Listed below are the density of states near the Fermi level and work function of 8 films with (010) faces. All values were obtained from PBE calculations in CP2K 2026.2. Structural relaxation was carried out beforehand with PBEsol.

```
crystal       crystal structure    film  DOS within 0.2 eV of the Fermi level (states/eV per atom)  work function (eV)
NiPdSi2(010)             P2_1/m   6.8 Å                                                        0.4               4.562
VW(010)                    Cmmm  11.0 Å                                                        0.9               4.772
ZrTiSi2(010)             P2_1/m   3.7 Å                                                        0.7               4.175
NiPtGe2(010)             Pmc2_1  11.9 Å                                                        0.5               4.573
RuWO4(010)                 Cmmm  10.2 Å                                                        0.4               5.296
NaHfGa8(010)               C2/m   4.5 Å                                                        0.4               3.845
HfTiSi4(010)               Amm2   5.4 Å                                                        0.8               4.561
AgW3(010)                  Cmmm   8.8 Å                                                        0.8               4.714
```

RuWO4(010) has the largest work function of all entries, 5.296 eV, while NaHfGa8(010) has the smallest work function, 3.845 eV. The data give no indication of a systematic dependence of the work function on the density of states near the Fermi level.